Collected below are the density, density of states near the Fermi level, volume per atom and formation energy of 10 crystals that contain lanthanum, obtained from PBE+D3 calculations carried out with CP2K.

| crystal | structure | density (g/cm³) | DOS within 0.2 eV of the Fermi level (states/eV per atom) | volume per atom (Å³) | formation energy (eV/atom) |
|---|---|---|---|---|---|
| La6ZnSiC2 | P4/mmm | 5.81 | 0.94 | 27.17 | −0.11 |
| La2MgCu2 | P4/mbm | 5.88 | 0.93 | 24.23 | −0.13 |
| La6ZnGeC2 | P4/mmm | 6.04 | 0.91 | 27.35 | −0.17 |
| La6ZnSnC2 | P4/mmm | 6.20 | 0.88 | 27.91 | −0.23 |
| La6ZnPbC2 | P4/mmm | 6.68 | 0.85 | 28.08 | −0.22 |
| La2InCu2 | P4/mbm | 7.27 | 0.77 | 23.74 | −0.30 |
| LaLuSn6 | P4/mmm | 7.98 | 0.52 | 26.71 | −0.44 |
| LaGa3Ag | I-4m2 | 7.42 | 0.26 | 20.42 | −0.58 |
| La5SbN4 | C2/m | 6.48 | 0.17 | 22.35 | −1.24 |
| La5AsN4 | C2/m | 6.59 | 0.12 | 20.80 | −1.32 |

The table shows a general tendency for the formation energy to rise with the density of states near the Fermi level, even if individual crystals depart from it. The tendency is not without exceptions. Thus La6ZnSnC2 has a higher density of states near the Fermi level than La6ZnPbC2 (0.88 states/eV per atom against 0.85 states/eV per atom), yet its formation energy is lower: −0.23 eV/atom compared with −0.22 eV/atom.